Calculated minimum direct gaps for crystals of three elements

Using PySCF 2.15.1 with B3PW91, we calculated the minimum direct gaps for 10 crystals of three elements. The table shows what came out. Before these calculations, the structures were relaxed with a different method, PBE. The mean atomic mass in the table is not a result of the calculations. It follows directly from the formula.

```
crystal          structure  minimum direct gap (eV)  mean atomic mass (u)
Al3P2N                P3m1                      1.3                 26.15
LiZnP         half-Heusler                      2.6                 34.43
BaZrO3    cubic perovskite                      5.2                 55.31
Sc2GeSe4             I-4m2                      1.9                 68.35
GaAlSb2               P3m1                      0.9                 85.06
Sc2GeTe4             I-4m2                      1.1                 96.13
Cd2TeSe              P-4m2                      1.4                107.85
InCuTe2              P-4m2                      0.7                108.39
Cd2HgTe3              Imm2                      0.9                134.70
HgCdTe2                R3m                      0.5                142.05
```

The largest minimum direct gap belongs to BaZrO3 (5.2 eV). The smallest minimum direct gap belongs to HgCdTe2 (0.5 eV). The mean atomic mass and the minimum direct gap mostly move in opposite directions here.

BaZrO3 and Al3P2N go against this. Although BaZrO3 has the higher mean atomic mass of the two, 55.31 u against 26.15 u, its minimum direct gap is larger, 5.2 eV against 1.3 eV. The 5 crystals that contain tellurium have a mean minimum direct gap of 0.9 eV, the others one of 2.4 eV.